Calculated density and volume per atom of crystals of space group P-62m

The table lists the density and volume per atom of 9 crystals of space group P-62m, calculated with AM05 in VASP. Unlike the other columns, the mean atomic mass comes directly from the formula, not from the calculations.

| crystal | mean atomic mass (u) | density (g/cm³) | volume per atom (Å³) |
|---|---|---|---|
| Li18SbAs5 | 25.9 | 2.593 | 16.58 |
| Al2Pd | 53.5 | 5.967 | 14.88 |
| CaAgP | 59.6 | 5.172 | 19.15 |
| NbMoSi | 72.3 | 7.984 | 15.04 |
| Pd2Si | 80.3 | 9.666 | 13.80 |
| Ti3Ir3Si2Ge | 94.3 | 10.770 | 14.54 |
| Pd2Ge | 95.2 | 10.778 | 14.66 |
| TaC | 96.5 | 13.523 | 11.85 |
| TaW2N3 | 98.4 | 16.076 | 10.17 |

The volume per atom ranges from 10.17 Å³ for TaW2N3 to 19.15 Å³ for CaAgP. As a tendency, volume per atom and density move in opposite directions across these crystals. Pd2Ge has a larger volume per atom than Pd2Si (14.66 Å³ against 13.80 Å³), yet its density is higher: 10.778 g/cm³ against 9.666 g/cm³. The larger volume per atom of Pd2Ge does not make it the less dense crystal, because its atoms are heavier on average (95.2 u against 80.3 u for Pd2Si). Since density is mean atomic mass over volume per atom, this difference in mass decides the comparison.